I calculated the mean nearest-neighbour distance and minimum direct gap of 8 single layers with PBEsol, running VASP, and set out the values in the table below.

```
crystal    mean nearest-neighbour distance (Å)  minimum direct gap (eV)
InBCO                                     1.88                    0.742
SrPbPI                                    2.97                    1.171
BaSn3O4                                   2.19                    1.838
SrSn3O4                                   2.18                    1.715
AlGaIn4S6                                 2.40                    2.236
ScSb3Te6                                  2.93                    1.066
NaGaI4                                    2.82                    1.097
CaSn3O4                                   2.17                    1.873
```

Between mean nearest-neighbour distance and minimum direct gap the table shows no evident connection. No crystal in the table exceeds AlGaIn4S6 in minimum direct gap (2.236 eV), and none falls below InBCO (0.742 eV).